This table collects calculated defect formation energy and maximum shift of a host atom for 11 point defects in crystals that contain platinum, obtained with PBE in the unnamed plane-wave code.

```
crystal      crystal structure                                                                                defect  defect formation energy (eV)  max. shift of a host atom (Å)
Ba4Ti2PtO10               Cmce                                                     Li interstitial, cell of 35 atoms                          0.04                           0.55
Pt8Si5Ge3                   Pm                                                      N interstitial, cell of 33 atoms                          2.09                           0.37
PtRu5                    P-6m2  Ru vacancy (site 3 of 3), +1.5% biaxial strain in the (0001) plane, cell of 23 atoms                          3.12                           0.07
FePt3                   P4/mmm                                                      N interstitial, cell of 33 atoms                          2.89                           0.13
Be12Pt                  I4/mmm                                                      C interstitial, cell of 53 atoms                          3.13                           0.53
NiPtIr2Si4                  Pm                                                          Pt vacancy, cell of 31 atoms                          2.75                           0.17
TiPt8                   I4/mmm                                 Pt vacancy (next to 11 Pt and 1 Ti), cell of 26 atoms                          1.39                           0.08
Co2PtSi6                  Immm                                                     Pt interstitial, cell of 37 atoms                          0.49                           2.66
TiPtSi                    Pnma                                                   Ti-on-Pt antisite, cell of 24 atoms                          1.30                           0.11
Cs2PtCl6                 Fm-3m                                                          Pt vacancy, cell of 35 atoms                          4.54                           1.94
HfPtBi                    I4mm                                                     Hf interstitial, cell of 28 atoms                          2.09                           1.64
```

The maximum shift of a host atom of the Pt interstitial in Co2PtSi6, 2.66 Å, is the largest value in the table, and that of the Ru vacancy in PtRu5, 0.07 Å, is the smallest. For these crystals, knowing the maximum shift of a host atom says little about the defect formation energy. Only neutral defects are considered, and each energy assumes that atoms are exchanged with the pure elements.